The table lists density and volume per atom for 11 crystals of space group F-43m that contain arsenic, calculated with MACE-MPA-0 in MACE 0.3.16. The mean atomic mass is not a calculated result. It follows from the formula. Some of these crystals exist only on paper, and calculations like these do not show which can be made.

```
crystal     density (g/cm³)  volume per atom (Å³)  mean atomic mass (u)
InAu4As                13.2                  20.5                   163
In2AsP                  5.0                  28.1                    84
GaInAs2                 5.2                  26.8                    84
Al2SbAs                 3.9                  26.4                    63
GaAlAs2                 4.4                  23.5                    62
Ga2AsP                  4.6                  22.2                    61
GaBAs2                  5.1                  18.8                    58
BaCaLuAsO6              6.6                  13.1                    52
BaNaCeAsO6              5.6                  13.9                    47
BaCaYAsO6               5.3                  13.6                    44
Al2AsP                  3.0                  21.9                    40
```

The largest volume per atom belongs to In2AsP (28.1 Å³), the smallest to BaCaLuAsO6 (13.1 Å³). By and large, the crystals with the higher mean atomic mass are also those with the larger volume per atom. Compare InAu4As with Al2SbAs. With 163 u, InAu4As has the higher mean atomic mass (against 63 u), yet its volume per atom of 20.5 Å³ is smaller than the 26.4 Å³ of Al2SbAs. Mean volume per atom: 13.5 Å³ for the 3 crystals that contain oxygen, 23.5 Å³ for the rest. In the series Al2AsP 21.9 Å³, Ga2AsP 22.2 Å³, In2AsP 28.1 Å³, one element moves down its group and the volume per atom rises at each step.